### Calculated electron affinity and band gap of films with (11-20) faces

The table lists the electron affinity and band gap of 10 films with (11-20) faces, calculated with PW91 in GPAW. Before these calculations, each structure was relaxed with PBE.

| crystal | crystal structure | film | electron affinity (eV) | band gap (eV) |
|---|---|---|---|---|
| InN(11-20) | wurtzite | 5.4 Å | 4.9 | 0.376 |
| Si3Ge4C(11-20) | P3m1 | 9.5 Å | 4.4 | 0.261 |
| MnCdSe2(11-20) | R3m | 8.6 Å | 4.4 | 0.472 |
| GaAlP2(11-20) | P3m1 | 3.9 Å | 3.7 | 2.106 |
| SnPbTeS(11-20) | R3m | 4.4 Å | 3.5 | 1.270 |
| SiSn(11-20) | R-3m | 6.4 Å, H-capped | 3.5 | 1.261 |
| Si5Sn(11-20) | P3m1 | 6.0 Å, H-capped | 3.4 | 1.493 |
| Mg2SeS(11-20) | P3m1 | 10.4 Å | 3.3 | 3.019 |
| MgZnSe2(11-20) | P3m1 | 4.1 Å | 3.2 | 3.056 |
| NaHClF(11-20) | R3m | 10.2 Å | 2.2 | 4.775 |

The tendency is clear but not strict: a larger band gap usually means a smaller electron affinity. Compare GaAlP2(11-20) with SnPbTeS(11-20): band gap 2.106 eV against 1.270 eV, electron affinity 3.7 eV against 3.5 eV. The band gap of GaAlP2(11-20) is larger, yet its electron affinity is larger. Of all entries, InN(11-20) has the largest electron affinity, at 4.9 eV, and NaHClF(11-20) the smallest, at 2.2 eV.